Table of mean nearest-neighbour distance, density of states near the Fermi level and work function for films that contain platinum

Calculations with PBEsol in Quantum ESPRESSO supplied the mean nearest-neighbour distance, density of states near the Fermi level and work function shown below for 15 films that contain platinum.

| crystal | crystal structure | film | mean nearest-neighbour distance (Å) | DOS within 0.2 eV of the Fermi level (states/eV per atom) | work function (eV) |
|---|---|---|---|---|---|
| Ni5Pt(100) | C2/m | 12.2 Å | 2.466 | 1.7 | 5.2 |
| PtGe2(010) | – | 12 Å, Ge at the surface | 2.476 | 0.4 | 4.6 |
| PtIrSiGe(100) | Pmn2_1 | 7.2 Å | 2.374 | 0.5 | 4.9 |
| PtIr3(010) | Pmmn | 7.7 Å | 2.650 | 1.4 | 5.7 |
| VPt3(100) | I4/mmm | 5.8 Å | 2.665 | 1.1 | 5.1 |
| Zn2InCdPt4(110) | – | 8 Å, In at the surface | 2.656 | 0.5 | 4.7 |
| CuPtSn2(010) | Pnnm | 10.5 Å | 2.635 | 0.6 | 4.5 |
| PdPtSi(010) | Amm2 | 3.7 Å | 2.341 | 0.5 | 4.9 |
| PtIrSi2(010) | P2_1/m | 3.5 Å | 2.346 | 0.5 | 4.7 |
| PtSn4(110) | Ccce | 5.6 Å | 2.677 | 0.4 | 4.4 |
| LaInPt(10-10) | P-62m | 6.6 Å | 2.845 | 0.8 | 2.8 |
| AlPt(001) | P2_13 | 12.2 Å | 2.546 | 0.2 | 4.6 |
| Pt2Si(10-10) | P-62m | 11.2 Å | 2.400 | 0.3 | 5.2 |
| InPt2As(100) | Pmn2_1 | 3.7 Å | 2.515 | 0.6 | 4.4 |
| PtTeSe(11-20) | P3m1 | 5.9 Å | 2.511 | 0.3 | 5.1 |

The density of states near the Fermi level is highest for Ni5Pt(100) and lowest for AlPt(001), the two values being 1.7 states/eV per atom and 0.2 states/eV per atom. The values give no sign of a systematic link between the mean nearest-neighbour distance and the density of states near the Fermi level. The mean nearest-neighbour distances of PtIr3(010) and CuPtSn2(010), 2.650 Å and 2.635 Å, are nearly equal, whereas their densities of states near the Fermi level, 1.4 states/eV per atom and 0.6 states/eV per atom, are distinctly apart.